# Table of maximum zone-centre phonon frequency without LO shift, minimum optical phonon frequency and density of states near the Fermi level for crystals of three elements

I have now computed maximum zone-centre phonon frequency without LO shift, minimum optical phonon frequency and density of states near the Fermi level for 9 crystals of three elements with RPBE, running SIESTA, and the results are collected in the following table.

| crystal | structure | max. phonon at Γ, no LO shift (cm⁻¹) | min. optical phonon at Γ (cm⁻¹) | DOS within 0.2 eV of the Fermi level (states/eV per atom) |
|---|---|---|---|---|
| Al2PN | P-4m2 | 505 | 208 | 0.1 |
| YMoSi | P4/nmm | 330 | 123 | 0.8 |
| BaNbO3 | cubic perovskite | 477 | 120 | 0.3 |
| Ti2SiGe | C2/m | 360 | 82 | 0.6 |
| CdGeN2 | P3m1 | 740 | 75 | 0.2 |
| PdPtCl8 | Imm2 | 336 | 24 | 0.8 |
| NaAuHg | P-6m2 | 166 | 18 | 0.3 |
| PdPtBr8 | Imm2 | 221 | 14 | 1.0 |
| TiTaSi2 | Cmmm | 369 | -39 | 0.5 |

On the whole, a lower maximum zone-centre phonon frequency without LO shift is mostly found in the crystals whose density of states near the Fermi level is higher. The trend does not hold for PdPtCl8 and NaAuHg. Although the density of states near the Fermi level of PdPtCl8 is higher (0.8 states/eV per atom compared with 0.3 states/eV per atom), its maximum zone-centre phonon frequency without LO shift of 336 cm⁻¹ is higher than the 166 cm⁻¹ of NaAuHg. Of the crystals in the table, CdGeN2 has the highest maximum zone-centre phonon frequency without LO shift (740 cm⁻¹) and NaAuHg the lowest maximum zone-centre phonon frequency without LO shift (166 cm⁻¹). A note on the phonon table: I give imaginary frequencies as negative values. Wherever one appears, the structure is not stable in the form shown.